# Computed distance to the site's neighbours and change in volume per atom for a set of point defects in crystals that contain phosphorus

This table lists 15 point defects in crystals that contain phosphorus together with their distance to the site's neighbours and change in volume per atom, each computed with MACE-MPA-0 as implemented in MACE.

<table>
<tr><th>crystal</th><th>crystal structure</th><th>defect</th><th>mean distance to neighbours (Å)</th><th>change in volume (%)</th></tr>
<tr><td>Mn2P</td><td>P-62m</td><td>16.7% B</td><td>2.26</td><td>-3.4</td></tr>
<tr><td>Mg2PN3</td><td>Cmc2_1</td><td>Sb-doped, cell of 48 atoms</td><td>2.35</td><td>1.9</td></tr>
<tr><td>AlGa3P2N2</td><td>P3m1</td><td>Pb-doped, cell of 32 atoms</td><td>2.36</td><td>4.3</td></tr>
<tr><td>GaAlP2</td><td>Pmc2_1</td><td>Zn-doped, cell of 32 atoms</td><td>2.39</td><td>0.4</td></tr>
<tr><td>Al3AsP2</td><td>C222</td><td>Ga-doped, cell of 24 atoms</td><td>2.41</td><td>0.1</td></tr>
<tr><td>GaBP2</td><td>R3m</td><td>14.3% Cd</td><td>2.45</td><td>1.5</td></tr>
<tr><td>Ga2PN</td><td>P-4m2</td><td>S-doped, cell of 32 atoms</td><td>2.49</td><td>3.5</td></tr>
<tr><td>Al7As5P2</td><td>R3m</td><td>14.3% Ge</td><td>2.51</td><td>1.4</td></tr>
<tr><td>Al4GaSb3P2</td><td>R3m</td><td>As-doped, cell of 30 atoms</td><td>2.53</td><td>0.8</td></tr>
<tr><td>AlGa2P3</td><td>C222</td><td>Cd-doped, cell of 24 atoms</td><td>2.54</td><td>2.3</td></tr>
<tr><td>InP</td><td>rock salt</td><td>N-doped, cell of 32 atoms</td><td>2.65</td><td>-1.2</td></tr>
<tr><td>AlIn7As6P2</td><td>Pm</td><td>16.7% Ge</td><td>2.65</td><td>0.2</td></tr>
<tr><td>GaInSbP</td><td>Pmm2</td><td>12.5% Hf</td><td>2.66</td><td>-0.5</td></tr>
<tr><td>In3AsP2</td><td>Pmm2</td><td>S-doped, cell of 24 atoms</td><td>2.68</td><td>0.0</td></tr>
<tr><td>AlP</td><td>I-4m2</td><td>25% Pb, −0.8% biaxial strain in the (001) plane</td><td>2.68</td><td>8.0</td></tr>
</table>

For the crystals listed, knowledge of the change in volume per atom gives little indication of the distance to the site's neighbours. Averaged over the 3 crystals that contain nitrogen, the change in volume per atom is 3.2 %. For the other crystals the mean is 0.8 %.